# Computed maximum shift of a host atom, defect formation energy and outward shift of the neighbours of point defects in crystals that contain germanium

This file holds maximum shift of a host atom, defect formation energy and outward shift of the neighbours for 8 point defects in crystals that contain germanium. The values come from PET-OMat-S calculations run in UPET 0.3.1.

```
crystal	crystal structure	defect	max. shift of a host atom (Å)	defect formation energy (eV)	mean outward shift of neighbours (Å)
Pt8Si3Ge	C2/m	Si vacancy (site 2 of 2), cell of 23 atoms	0.0	2.5	0.0
SiGe	zinc blende	Ge-on-Si antisite, cell of 32 atoms	0.0	0.0	0.0
Ni8Ge	I4/mmm	Ni vacancy (next to 1 Ge and 11 Ni), cell of 26 atoms	0.1	1.4	0.0
Si2GeN4	I-42d	Si-on-Ge antisite, cell of 28 atoms	0.1	-2.2	-0.1
Ge2PbC3	P3m1	Pb-on-Ge antisite (site 2 of 2), cell of 24 atoms	0.2	1.8	0.2
Si5Ge5Pb2	P3m1	Ge vacancy (site 5 of 5), cell of 35 atoms	0.3	2.5	-0.3
SiGe3	R-3m	Ge vacancy (site 2 of 3), +1% biaxial strain in the (0001) plane, cell of 31 atoms	0.3	2.5	-0.2
Ge	Ia-3	Ge vacancy, cell of 31 atoms	1.2	1.3	-0.4
```

Knowing the defect formation energy of a crystal here does not help predict its maximum shift of a host atom.